# Crystals that contain gold, bulk modulus, elastic constant C13 and transverse speed of sound from calculation

Table contents: bulk modulus, elastic constant C13 and transverse speed of sound of 6 crystals that contain gold, from PBE calculations performed with GPAW.

| crystal | structure | bulk modulus (GPa) | C13 (GPa) | transverse speed of sound (km/s) |
|---|---|---|---|---|
| CuAu | P4/mmm | 140 | 126.2 | 1.572 |
| LaAu3 | P4/mmm | 78 | 69.2 | 0.983 |
| AuPt | R-3m | 189 | 145.6 | 1.525 |
| CdAu | WC type | 81 | 88.9 | 1.148 |
| AgAu | R-3m | 114 | 90.5 | 1.339 |
| BaAuBi | P6_3/mmc | 39 | 17.2 | 1.544 |

AuPt has the highest elastic constant C13 in the table (145.6 GPa), and BaAuBi has the lowest elastic constant C13 (17.2 GPa). No crystal changes rank between the elastic constant C13 ordering and the bulk modulus ordering.